**Results for films that contain hafnium: electron affinity and band gap**

The electron affinity and band gap in this table rest on calculations with HSE06@PBE in GPAW and cover 11 films that contain hafnium. The calculations use crystal structures relaxed beforehand with another method, PBEsol.

| crystal | crystal structure | film | electron affinity (eV) | band gap (eV) |
|---|---|---|---|---|
| Hf3Sn3Te2S10(110) | – | 8 Å, Te at the surface | 4.988 | 1.1 |
| HfGeTe4(110) | Cmc2_1 | 11.5 Å | 3.896 | 1.1 |
| Hf3Se2O4(101) | – | 9 Å, Se at the surface | 3.895 | 2.4 |
| HfSiO4(110) | F-43m | 11.6 Å | 4.176 | 2.6 |
| Zr3Hf3S4O8(001) | – | 8 Å, S at the surface | 4.224 | 3.4 |
| Hf3Ge2O10(001) | – | 8 Å, Ge at the surface | 3.987 | 4.3 |
| ZrHfO4(001) | P2_1 | 15.6 Å | 1.293 | 4.4 |
| Y2HfSiO7(010) | Cm | 4.6 Å | 1.344 | 4.7 |
| Li2HfO3(010) | C2/c | 13.4 Å | 1.857 | 4.8 |
| Hf3Si2O10(001) | – | 8 Å, Si at the surface | 3.263 | 5.3 |
| HfGeO4(001) | I4_1/a | 7.8 Å | 3.298 | 5.6 |

As a rule, the band gap is smaller where the electron affinity is larger, with some exceptions. Against the trend, the band gap of HfGeO4(001) is larger than that of ZrHfO4(001), 5.6 eV against 4.4 eV, although its electron affinity is larger, 3.298 eV against 1.293 eV. The tendency fails for Zr3Hf3S4O8(001) and HfGeTe4(110) too. Here Zr3Hf3S4O8(001) has the larger electron affinity, 4.224 eV against 3.896 eV, but its band gap (3.4 eV) is larger than that of HfGeTe4(110) (1.1 eV).